The following table holds calculated Fermi velocity, formation energy, mean nearest-neighbour distance and density of states near the Fermi level for 7 crystals that contain germanium. The calculations used PBEsol and were run in VASP.

| crystal | structure | mean Fermi velocity (×10⁵ m/s) | formation energy (eV/atom) | mean nearest-neighbour distance (Å) | DOS within 0.2 eV of the Fermi level (states/eV per atom) |
|---|---|---|---|---|---|
| GeSnPb2 | P3m1 | 7.5 | 0.2867 | 2.760 | 0.578 |
| ZrZn2Ge | P4/mmm | 7.4 | -0.4396 | 2.779 | 0.315 |
| NiGeC | half-Heusler | 5.5 | 1.0171 | 2.241 | 0.380 |
| GeH | P4_2/mmc | 11.3 | 0.4642 | 2.058 | 0.287 |
| TiNbGe | P3m1 | 3.0 | -0.1101 | 2.724 | 0.770 |
| TbZn2Ge | Heusler | 1.7 | -0.2240 | 2.869 | 1.905 |
| LuIn2Ge | P4/mmm | 7.6 | -0.4030 | 3.008 | 0.378 |

A higher density of states near the Fermi level is, for the most part, accompanied by a lower Fermi velocity. The tendency does not hold for GeSnPb2 and ZrZn2Ge. Although GeSnPb2 has a higher density of states near the Fermi level (0.578 states/eV per atom, compared with 0.315 states/eV per atom), its Fermi velocity is higher: 7.5 ×10⁵ m/s against 7.4 ×10⁵ m/s.